**Volume per atom and density of crystals of space group P4_2/mnm that contain tantalum**

Calculations with SevenNet-0, run in SevenNet, provide the volume per atom and density of the 6 crystals of space group P4_2/mnm that contain tantalum listed below. The mean atomic mass given in the table is derived from the composition rather than from the calculations.

```
crystal  volume per atom (Å³)  density (g/cm³)  mean atomic mass (u)
MgTa2O6                11.733              7.6                 53.58
CaTa2O6                12.954              7.1                 55.33
Ta2NiO6                11.655              8.2                 57.40
Ta2CoO6                11.793              8.1                 57.43
Ta2PdO6                12.392              8.4                 62.70
Ta                     18.717             16.1                180.95
```

At the upper end of the range of densities stands Ta with 16.1 g/cm³, and at the lower end CaTa2O6 with 7.1 g/cm³. A higher mean atomic mass is usually accompanied by a higher density in this table.

Not every pair follows the trend. CaTa2O6, whose mean atomic mass is higher than that of MgTa2O6 (55.33 u versus 53.58 u), has a density of 7.1 g/cm³, which is lower than the 7.6 g/cm³ found for MgTa2O6. CaTa2O6 has heavier atoms than MgTa2O6 yet is less dense. The larger volume per atom, 12.954 Å³ against 11.733 Å³, accounts for this.